The table below gives the density and lattice parameter a of 10 crystals of space group I4/mcm that contain cobalt, calculated with PET-OMat-S in UPET 0.3.1. The mean atomic mass comes from the formula of each crystal rather than from the calculations.

```
crystal  mean atomic mass (u)  density (g/cm³)   a (Å)
CoPb2                  157.78            12.02  6.7669
Ta2Co                  140.28            14.98  6.1201
CoSn2                   98.78             8.82  6.3839
CoMo2                   83.61             9.93  5.9339
Co2Pd                   74.76             9.04  5.6891
Co2Rh                   73.59             9.20  5.6540
CoGe2                   68.06             7.96  5.7802
Co2Cu                   60.47             8.48  5.6025
Sc2Co                   49.62             4.40  6.3015
Co2B                    42.89             8.23  4.9523
```

- Crystals with a higher mean atomic mass tend to have a larger lattice parameter a as well.
- For Co2Pd and Sc2Co, the relation is reversed. The mean atomic mass of Co2Pd is higher (74.76 u against 49.62 u), but its lattice parameter a is smaller (5.6891 Å against 6.3015 Å).
- The lattice parameter a is largest for CoPb2 and smallest for Co2B, with values of 6.7669 Å and 4.9523 Å.